Each row gives one of 14 crystals of space group Imma. The columns hold the mean nearest-neighbour distance, Young's modulus and bulk modulus, as calculated with SevenNet-0 in SevenNet 0.13.0.

\begin{tabular}{lrrr}
\hline
crystal & mean nearest-neighbour distance (Å) & Young's modulus (GPa) & bulk modulus (GPa) \\
\hline
AlInO3 & 1.96 & 225.4 & 177.07 \\
LaAlO3 & 2.03 & 227.8 & 176.04 \\
Sn2BiSbO7 & 2.15 & 172.2 & 155.24 \\
ScZnGaO4 & 2.03 & 159.6 & 150.49 \\
CaTa2SnO7 & 2.08 & 202.9 & 146.44 \\
ZrHfMn & 2.70 & 65.5 & 145.43 \\
TiMnZnO4 & 2.01 & 133.7 & 143.37 \\
LaLuO3 & 2.23 & 161.7 & 134.00 \\
ZnGeSnO4 & 2.09 & 99.8 & 116.88 \\
TiTaAl4 & 2.74 & 69.8 & 112.64 \\
LiCuPt & 2.61 & 104.7 & 110.11 \\
YMgIr & 2.80 & 58.9 & 86.85 \\
MoSnS4 & 2.47 & 32.9 & 28.29 \\
PtSnS4 & 2.43 & 37.4 & 27.87 \\
\hline
\end{tabular}

- The mean nearest-neighbour distance is largest for YMgIr, with 2.80 Å. It is smallest for AlInO3, with 1.96 Å.
- Where the mean nearest-neighbour distance is larger, the Young's modulus is mostly lower.
- Sn2BiSbO7 has a larger mean nearest-neighbour distance than TiMnZnO4, at 2.15 Å against 2.01 Å. Yet its Young's modulus is higher, at 172.2 GPa against 133.7 GPa.
- LaAlO3 and TiMnZnO4 match closely in mean nearest-neighbour distance (2.03 Å, 2.01 Å). Their Young's modulus values of 227.8 GPa and 133.7 GPa do not.

Some of these crystals exist only on paper. The calculations do not tell which of them can be made.